Point defects in crystals that contain magnesium, calculated distance to the site's neighbours, change in volume per atom and density of states near the Fermi level

The table lists the distance to the site's neighbours, change in volume per atom and density of states near the Fermi level of 8 point defects in crystals that contain magnesium, calculated with PBEsol in GPAW.

\begin{tabular}{lrrrrr}
\hline
crystal & crystal structure & defect & mean distance to neighbours (Å) & change in volume (\%) & DOS within 0.4 eV of the Fermi level (states/eV per atom) \\
\hline
Mg2CdSnSe4 & P4/mmm & In-doped, cell of 32 atoms & 2.829 & 0.53 & 0.11 \\
MgAg & R-3m & 25\% Zn & 2.902 & -4.50 & 0.32 \\
Mg6SnAs & Amm2 & 16.7\% Ag & 3.066 & -6.38 & 0.33 \\
Mg & hcp & 6.25\% Ag & 3.074 & -3.62 & 0.39 \\
Mg16ScAl12 & I-43m & Sn-doped, cell of 29 atoms & 3.272 & 0.82 & 0.41 \\
MgAl2 & I4\_1/amd & In-doped, +1.5\% biaxial strain in the (001) plane, cell of 24 atoms & 2.826 & 1.43 & 0.41 \\
MgScGe2 & Amm2 & 14.3\% Na & 2.949 & 1.61 & 0.44 \\
MgSc2Ga2 & P4/mbm & 12.5\% Cd & 2.881 & 1.82 & 0.73 \\
\hline
\end{tabular}

On the whole, sorting by density of states near the Fermi level also sorts by change in volume per atom, with some departures. An exception: Mg6SnAs with 16.7% Ag, with density of states near the Fermi level 0.33 states/eV per atom, has a change in volume per atom of −6.38 %, while In-doped Mg2CdSnSe4, with density of states near the Fermi level 0.11 states/eV per atom, has 0.53 %. So Mg6SnAs with 16.7% Ag has the higher density of states near the Fermi level, but its change in volume per atom is smaller.

Mean change in volume per atom: 1.42 % for the 3 crystals that contain scandium, −2.51 % for the rest. Of all entries, MgSc2Ga2 with 12.5% Cd has the largest change in volume per atom, at 1.82 %, and Mg6SnAs with 16.7% Ag the smallest, at −6.38 %.